Below are 11 films with (11-20) faces that contain zirconium with their work function, surface energy, density of states near the Fermi level and mean nearest-neighbour distance. All values are calculated, with r2SCAN in VASP.

```
crystal	crystal structure	film	work function (eV)	surface energy (J/m²)	DOS within 0.2 eV of the Fermi level (states/eV per atom)	mean nearest-neighbour distance (Å)
SrZrPI(11-20)	R3m	6.0 Å	2.4	0.611	0.62	2.7766
ZrNbC2(11-20)	R-3m	8.0 Å	3.4	3.241	0.27	2.1726
ZrTi2(11-20)	P-6m2	7.0 Å	4.2	2.099	1.76	2.7607
ZrB2(11-20)	P6/mmm	6.3 Å	4.0	3.503	0.36	2.0007
ZrHfSe4(11-20)	R-3m	7.4 Å	4.9	0.323	0.25	2.6398
MgZr(11-20)	R-3m	10.6 Å	3.4	1.429	0.89	2.9845
Zr2CN(11-20)	R-3m	6.5 Å	3.1	3.142	0.49	2.1555
ZrVC2(11-20)	R-3m	6.2 Å	3.3	2.800	0.39	1.9974
ZrBeB(11-20)	P-6m2	5.1 Å	3.9	3.032	0.40	2.0709
ZrHf2CN(11-20)	R3m	6.5 Å	3.4	2.708	0.76	2.1145
ZrHfN2(11-20)	P-6m2	4.7 Å	3.8	2.644	0.64	2.1046
```

The mean nearest-neighbour distance of MgZr(11-20), 2.9845 Å, is the largest in the table, and that of ZrVC2(11-20), 1.9974 Å, is the smallest. I find that a larger mean nearest-neighbour distance usually goes with a lower surface energy here. The tendency does not hold for ZrNbC2(11-20) and ZrVC2(11-20). The mean nearest-neighbour distance of ZrNbC2(11-20) is larger (2.1726 Å against 1.9974 Å), but its surface energy (3.241 J/m²) is higher than that of ZrVC2(11-20) (2.800 J/m²).